We ran SevenNet-0+D3(BJ) calculations in SevenNet for 7 point defects in crystals that contain tellurium. The table shows the resulting change in volume per atom and distance to the site's neighbours.

```
crystal       crystal structure                                                                defect  change in volume (%)  mean distance to neighbours (Å)
Mo4Te3Se2S3                  Cm                                                                 25% P                  −1.4                           2.4332
MgCdTe2                     R3m  P-doped, +0.75% biaxial strain in the (0001) plane, cell of 28 atoms                  −1.5                           2.4959
Ga4TeSe3                   P3m1                                            Al-doped, cell of 32 atoms                   0.2                           2.5792
In3AgP2Te2                P-4m2                                            Ge-doped, cell of 32 atoms                   0.9                           2.6006
Sb4Te5Se                    R3m                                            As-doped, cell of 40 atoms                  −0.5                           2.8227
Bi3Sb3Te5Se4                 Cm                                            Cl-doped, cell of 30 atoms                   0.8                           3.1676
SbTe                      P-3m1                                             I-doped, cell of 36 atoms                   1.3                           3.3662
```

I-doped SbTe has the largest distance to the site's neighbours, at 3.3662 Å. Mo4Te3Se2S3 with 25% P has the smallest distance to the site's neighbours, at 2.4332 Å. A larger distance to the site's neighbours tends to go with a larger change in volume per atom.

P-doped MgCdTe2 is an exception. Its distance to the site's neighbours is larger than that of Mo4Te3Se2S3 with 25% P (2.4959 Å against 2.4332 Å), but its change in volume per atom is smaller (−1.5 % against −1.4 %). The mean distance to the site's neighbours is 3.1188 Å for the 3 crystals that contain antimony and 2.5272 Å for the rest.